A table of single layers: energy above the bulk and minimum direct gap

The table below lists the energy above the bulk and minimum direct gap of 10 single layers, all calculated with PBE+D3(BJ) in GPAW 26.7.0.

| crystal | energy above the bulk (J/m²) | minimum direct gap (eV) |
|---|---|---|
| ZrGeTe4 | 0.543 | 0.70 |
| MnS2 | 0.441 | 0.81 |
| ZrHf2Se2S4 | 0.400 | 0.91 |
| ZrHfSnSe6 | 0.383 | 0.88 |
| TaInSe2S2 | 0.378 | 0.31 |
| CuAgI2 | 0.333 | 1.69 |
| AgSbP2Se6 | 0.324 | 1.42 |
| GaIn3Te4 | 0.317 | 1.51 |
| CdI2 | 0.220 | 2.67 |
| LiGaCl4 | 0.195 | 3.31 |

A higher energy above the bulk tends to go with a smaller minimum direct gap in this table. The trend is not without exceptions. The energy above the bulk of MnS2 is higher than that of TaInSe2S2, 0.441 J/m² compared with 0.378 J/m², but the minimum direct gap of MnS2 is larger: 0.81 eV against 0.31 eV. Among the 3 crystals that contain zirconium, the mean energy above the bulk comes to 0.442 J/m², whereas the other crystals average 0.315 J/m². The energy above the bulk spans the range from 0.195 J/m² for LiGaCl4 to 0.543 J/m² for ZrGeTe4.